Computed volume per atom, formation energy and maximum atomic spin moment for crystals of space group Pbam

Using VASP at the PBE+U level, I obtained the volume per atom, formation energy and maximum atomic spin moment of 13 crystals of space group Pbam, as listed below. The column of mean atomic mass needs no calculation, since the formula determines it.

| crystal | volume per atom (Å³) | mean atomic mass (u) | formation energy (eV/atom) | max. spin moment of an atom (μB) |
|---|---|---|---|---|
| Eu4BC4 | 21.5 | 74 | 0.177 | 6.79 |
| Gd5In4Co2 | 24.2 | 124 | -0.396 | 7.06 |
| Gd2Rh2Ru3B4 | 13.0 | 79 | -0.396 | 6.89 |
| Gd3Pd4Bi8 | 26.5 | 171 | -0.543 | 6.97 |
| Sr3Gd2Mg2Sb6 | 32.3 | 104 | -0.821 | 6.92 |
| Eu5Sn2P6 | 26.5 | 91 | -0.876 | 6.73 |
| Mn2PdO4 | 11.2 | 40 | -1.560 | 4.57 |
| Ga2Co2Bi2O9 | 12.7 | 55 | -1.730 | 0.00 |
| Cr4In2O9 | 12.4 | 39 | -1.958 | 2.94 |
| V2Ga2Sb2O9 | 13.8 | 42 | -2.190 | 1.86 |
| Al2Fe2Bi2O9 | 13.4 | 49 | -2.271 | 4.30 |
| V2Al2Bi2O9 | 13.6 | 48 | -2.551 | 1.85 |
| RbCrOF3 | 16.8 | 35 | -2.644 | 2.17 |

Crystals with a higher mean atomic mass mostly have a larger volume per atom as well. I note an exception in Ga2Co2Bi2O9 and RbCrOF3: Ga2Co2Bi2O9 has the higher mean atomic mass (55 u, against 35 u for RbCrOF3), while its volume per atom of 12.7 Å³ is smaller than the 16.8 Å³ of RbCrOF3.

I average the volume per atom separately: 13.4 Å³ for the 7 crystals that contain oxygen, and 24.0 Å³ for the rest. In this table Sr3Gd2Mg2Sb6 has the largest volume per atom, 32.3 Å³, and Mn2PdO4 the smallest, 11.2 Å³.